Using Quantum ESPRESSO 7.5 at the BLYP level, we computed the band gaps of 9 crystals that contain calcium. The table collects these results. The crystal structures had been relaxed with r2SCAN before these calculations. Unlike the other values, the mean atomic mass needs no calculation beyond the formula.

| crystal | structure | band gap (eV) | mean atomic mass (u) |
|---|---|---|---|
| CaLi2SiO4 | I-42m | 5.736 | 18.25 |
| Na2CaSiO4 | I-42m | 4.073 | 22.27 |
| K2CaSiO4 | I-42m | 3.458 | 26.29 |
| Ca2ScTaO6 | P4/mmm | 2.094 | 40.21 |
| Ca2ScNbO6 | P4/mmm | 1.470 | 31.40 |
| CaCdBiF | P4/nmm | 0.238 | 95.12 |
| CaHgBiF | P4/nmm | 0.000 | 117.16 |
| Ca6SiSnO2 | P4/mmm | 0.000 | 41.93 |
| SrCaInPd2 | Cc | 0.000 | 91.07 |

Compare the mean atomic mass with the band gap: where the first is higher, the second is usually smaller. CaCdBiF and Ca6SiSnO2 go against this. The mean atomic mass is higher for CaCdBiF (95.12 u) than for Ca6SiSnO2 (41.93 u), whereas the band gap of CaCdBiF, 0.238 eV, is larger than that of Ca6SiSnO2, 0.000 eV. If we take only the 6 crystals that contain oxygen, we find a mean band gap of 2.805 eV, compared with 0.079 eV for all others.

It is common for BLYP to give band gaps below the measured values.